### Calculated net spin moments per atom for crystals of space group R3

The table lists the net spin moments per atom of 6 crystals of space group R3, calculated with vdW-DF2 in SIESTA 5.4.2. Structure relaxation was done separately, with PBEsol, before these runs. No calculation is needed for the mean atomic mass, since the formula determines it.

| crystal | net moment per atom (μB) | mean atomic mass (u) |
|---|---|---|
| Ti2MnCrO6 | 0.70 | 30 |
| TiAlGa2O6 | 0.10 | 31 |
| Ti2MnNiO6 | 0.70 | 31 |
| V2AlGaO6 | 0.40 | 29 |
| Ti2AlGaO6 | 0.20 | 29 |
| Ti2MnFeO6 | 0.90 | 30 |

The net spin moment per atom is largest for Ti2MnFeO6, at 0.90 μB, and smallest for TiAlGa2O6, at 0.10 μB. In this table the net spin moment per atom and the mean atomic mass show no clear relation. The 3 crystals that contain gallium have a mean net spin moment per atom of 0.23 μB, the others a mean of 0.77 μB.